### Table of density and volume per atom for crystals that contain tellurium

For 9 crystals that contain tellurium, this entry gives density and volume per atom as obtained from PBE calculations in VASP 6.6.1. Being fixed by the formula, the mean atomic mass is listed for reference and was not calculated.

```
crystal   structure  mean atomic mass (u)  density (g/cm³)  volume per atom (Å³)
In3Mo3Te      Pm-3m                108.56              7.7                  23.5
BiAsTe2        R-3m                134.78              7.4                  30.1
SiTeS          P4mm                 62.58              4.0                  26.1
Hg2Te3        P-3m1                156.80              8.8                  29.7
Pt3Te         Im-3m                178.21             15.3                  19.4
Cd4Te3O        P4mm                106.05              6.4                  27.7
Mg5Te3        P-3m1                 63.04              3.7                  28.0
ScBiTe3        P4mm                127.35              6.1                  34.6
TeO        P4_2/mmc                 71.80              6.2                  19.1
```

A higher mean atomic mass goes, on the whole, with a higher density. Against the trend, ScBiTe3 combines a higher mean atomic mass than Cd4Te3O (127.35 u versus 106.05 u) with a lower density (6.1 g/cm³ versus 6.4 g/cm³). Density is mean atomic mass over volume per atom. The atoms of ScBiTe3 are heavier than those of Cd4Te3O, but each takes up 34.6 Å³ rather than 27.7 Å³, so ScBiTe3 ends up less dense. Between Mg5Te3, at 3.7 g/cm³, and Pt3Te, at 15.3 g/cm³, lie all other densities of the table.

Compared with measurements, PBE usually gives slightly larger volumes and therefore slightly lower densities.